Crystals of space group P-6m2: elastic constant C13, bulk modulus and elastic constant C11

The table lists elastic constant C13, bulk modulus and elastic constant C11 for 10 crystals of space group P-6m2. All values were calculated with SevenNet-0 in SevenNet 0.13.0.

| crystal | C13 (GPa) | bulk modulus (GPa) | C11 (GPa) |
|---|---|---|---|
| In2CuSnO6 | 100.60 | 132.71 | 155.23 |
| YFeNiPt3 | 104.38 | 148.59 | 210.03 |
| LuSc2AlO6 | 110.12 | 166.20 | 247.50 |
| ZrHf3N4 | 182.03 | 266.48 | 392.95 |
| TiV2CN2 | 117.94 | 260.57 | 420.57 |
| VMo2N3 | 172.78 | 303.77 | 431.62 |
| VW2N3 | 198.34 | 324.82 | 444.35 |
| VCr2N3 | 235.37 | 358.22 | 449.51 |
| Ta2W3C5 | 237.42 | 335.42 | 462.35 |
| Ta3W2N5 | 195.32 | 327.31 | 467.77 |

Ta3W2N5 has the highest elastic constant C11 in the table, 467.77 GPa. The lowest elastic constant C11 belongs to In2CuSnO6, with 155.23 GPa. Crystals with a higher elastic constant C11 mostly have a higher bulk modulus as well. Ta3W2N5 does not follow this. Its elastic constant C11 is higher than that of VCr2N3, 467.77 GPa against 449.51 GPa. Yet its bulk modulus is lower: 327.31 GPa against 358.22 GPa. Series with one element moving down a group: VCr2N3 449.51 GPa, VMo2N3 431.62 GPa, VW2N3 444.35 GPa. The elastic constant C11 does not change in one direction throughout.

These calculations do not show whether all of these crystals can be made. Some exist only on paper.